The table lists the outward shift of the neighbours and maximum gap near the Fermi level of 12 point defects in crystals that contain selenium, as calculated with r2SCAN in VASP.

```
crystal       crystal structure                                            defect  mean outward shift of neighbours (Å)  max. gap near the Fermi level (eV)
Cd3Se2S                    P3m1         S vacancy (site 1 of 2), cell of 35 atoms                                -0.349                               1.275
K2Se3                    Cmc2_1        Se vacancy (7-fold site), cell of 29 atoms                                -0.307                               0.942
Mg4CdSe5                    R3m        Se vacancy (site 1 of 5), cell of 29 atoms                                -0.295                               2.121
Al4TeSeS2                     –  S vacancy (site 2 of 2), sheet, cell of 31 atoms                                -0.257                               1.276
MgPb2Se2S                 P-3m1                       S vacancy, cell of 23 atoms                                -0.080                               0.850
Cd2SeS                     P3m1  S-on-Cd antisite (next to 4 S), cell of 32 atoms                                -0.016                               0.857
ThSeO                    P4/nmm                       O vacancy, cell of 23 atoms                                 0.045                               0.836
Pb6SeS5                    P2/m  Se-on-S antisite (site 3 of 3), cell of 24 atoms                                 0.050                               0.643
Ge2Sb2Se5                     –        Sb-on-Ge antisite, sheet, cell of 36 atoms                                 0.057                               0.730
CdPbTeSe                    R3m               Te-on-Cd antisite, cell of 28 atoms                                 0.113                               0.458
Ge2Sn4Te3Se3               P3m1        Sn vacancy (site 2 of 4), cell of 35 atoms                                 0.125                               0.584
Cd2HgTe2Se                 P3m1               Hg-on-Se antisite, cell of 24 atoms                                 0.158                               0.314
```

Crystals with a larger maximum gap near the Fermi level mostly have a smaller outward shift of the neighbours. An exception is seen for the Se vacancy in Mg4CdSe5 and the S vacancy in Cd3Se2S: the Se vacancy in Mg4CdSe5 has the larger maximum gap near the Fermi level of the two (2.121 eV against 1.275 eV), yet its outward shift of the neighbours is larger (-0.295 Å against -0.349 Å).

A second departure is seen between the S vacancy in Al4TeSeS2 and the Se vacancy in K2Se3. The maximum gap near the Fermi level is larger for the S vacancy in Al4TeSeS2 (1.276 eV) than for the Se vacancy in K2Se3 (0.942 eV), whereas the outward shift of the neighbours is larger for the S vacancy in Al4TeSeS2 (-0.257 Å) than for the Se vacancy in K2Se3 (-0.307 Å). The Hg-on-Se antisite in Cd2HgTe2Se shows the largest outward shift of the neighbours of the table and the S vacancy in Cd3Se2S the smallest.